This entry covers 8 crystals that contain magnesium. Their band gap, volume per atom and effective electron mass come from r2SCAN calculations run in GPAW.

\begin{tabular}{lrrrr}
\hline
crystal & structure & band gap (eV) & volume per atom (Å³) & electron mass (mₑ) \\
\hline
Sr4MgZnN4 & Cmmm & 0.51 & 19.61 & 0.274 \\
Mg2CdN2 & P-3m1 & 0.93 & 12.63 & 0.133 \\
BaCaMgTeO6 & F-43m & 3.40 & 12.67 & 0.388 \\
Mg4Te2SeS & P3m1 & 2.34 & 28.87 & 0.243 \\
MgZrO3 & cubic perovskite & 1.50 & 13.53 & 0.305 \\
MgPbSeS & Pmm2 & 0.89 & 30.44 & 0.445 \\
MgCN2 & R-3m & 4.30 & 10.85 & 0.945 \\
MgO & wurtzite & 4.22 & 11.83 & 0.366 \\
\hline
\end{tabular}

In general, where the band gap is larger, the volume per atom is smaller, with some exceptions. It does not hold for Mg4Te2SeS and Mg2CdN2. Here the crystal with the larger band gap, Mg4Te2SeS (2.34 eV against 0.93 eV), is also the one whose volume per atom is larger (28.87 Å³ against 12.63 Å³). MgCN2 has the largest band gap in the table, at 4.30 eV, and Sr4MgZnN4 the smallest, at 0.51 eV.

Not every crystal here has necessarily been made. Calculations like these cannot tell which ones can be, and some exist only on paper.